# Calculated Fermi velocity and net spin moment per atom: crystals with the Heusler structure that contain ruthenium

Each row is one of 8 crystals with the Heusler structure that contain ruthenium, with its Fermi velocity and net spin moment per atom as calculated with r2SCAN in VASP 6.6.1.

```
crystal  mean Fermi velocity (×10⁵ m/s)  net moment per atom (μB)
MnAlRu2                             3.4                     0.545
MnRu2Sn                             3.1                     0.796
CuRu2Sn                             4.0                     0.361
FeRu2Bi                             3.1                     1.187
AlCo2Ru                             6.8                     1.186
NiPt2Ru                             3.2                     0.712
FeRu2Si                             4.1                     1.021
CoRu2Sn                             3.7                     0.999
```

Sorting these crystals by Fermi velocity tells us nothing clear about their net spin moment per atom.